**Results for crystals that contain manganese: volume per atom, density and maximum atomic spin moment**

Here we collect volume per atom, density and maximum atomic spin moment of 11 crystals that contain manganese, each value calculated with r2SCAN using VASP 6.6.1.

\begin{tabular}{lrrrr}
\hline
crystal & structure & volume per atom (Å³) & density (g/cm³) & max. spin moment of an atom (μB) \\
\hline
MnZnSb2O7 & C2 & 14.3 & 5.04 & 4.54 \\
Mn5HgSe2S4 & P3m1 & 24.1 & 4.36 & 4.49 \\
MnZnS2 & P3m1 & 20.9 & 3.66 & 4.41 \\
MnPtSb & P4\_2/mmc & 20.5 & 10.02 & 4.26 \\
MnFe2CoNi6Pd6 & I4mm & 12.7 & 9.90 & 3.86 \\
La2MnAlSe6 & Fm-3m & 23.9 & 5.80 & 3.83 \\
Sr2Mn2O5 & Pbam & 12.7 & 5.31 & 3.64 \\
ThMn2 & P6\_3/mmc & 20.4 & 9.29 & 3.61 \\
MnCoSi & Pnma & 12.0 & 6.55 & 3.42 \\
MnIr & P4/mmm & 13.8 & 14.91 & 3.41 \\
Th2MnN3 & Immm & 14.5 & 10.71 & 2.79 \\
\hline
\end{tabular}

The maximum atomic spin moment and the density tend to move in opposite directions: a larger maximum atomic spin moment usually comes with a lower density. MnPtSb and Sr2Mn2O5 do not fit the tendency. With the larger maximum atomic spin moment (4.26 μB against 3.64 μB), MnPtSb still has the higher density (10.02 g/cm³ against 5.31 g/cm³). Likewise, the comparison of MnZnSb2O7 with MnZnS2 runs against the tendency. MnZnSb2O7 has the larger maximum atomic spin moment, 4.54 μB compared with 4.41 μB, but its density of 5.04 g/cm³ is higher than the 3.66 g/cm³ we compute for MnZnS2. The maximum atomic spin moment spans from 2.79 μB for Th2MnN3 to 4.54 μB for MnZnSb2O7.